The table collects PBEsol results from CP2K 2026.2 for the transverse speed of sound, bulk modulus and minimum direct gap of 9 crystals that contain germanium.

| crystal | structure | transverse speed of sound (km/s) | bulk modulus (GPa) | minimum direct gap (eV) |
|---|---|---|---|---|
| Si2GeSnO8 | Immm | 4.9 | 227 | 2.3 |
| TiPdGe | half-Heusler | 2.7 | 148 | 1.5 |
| Si11Ge3 | R3m | 4.5 | 85 | 0.9 |
| GeS | R3m | 2.9 | 51 | 0.4 |
| GeSe | R3m | 2.4 | 47 | 0.4 |
| GePbTeS | R3m | 1.9 | 42 | 0.4 |
| Ge7Te6Se | R3 | 2.2 | 41 | 0.3 |
| HfGeO4 | Amm2 | 2.0 | 25 | 4.4 |
| GeO2 | P4_12_12 | 2.3 | 12 | 3.0 |

Of all crystals listed, Si2GeSnO8 shows the highest transverse speed of sound, at 4.9 km/s, while GePbTeS shows the lowest, at 1.9 km/s. A higher bulk modulus largely goes together with a higher transverse speed of sound, though not for every pair of crystals. Compared with GeO2, GePbTeS has a higher bulk modulus (42 GPa against 12 GPa) but a lower transverse speed of sound (1.9 km/s against 2.3 km/s), contrary to the trend.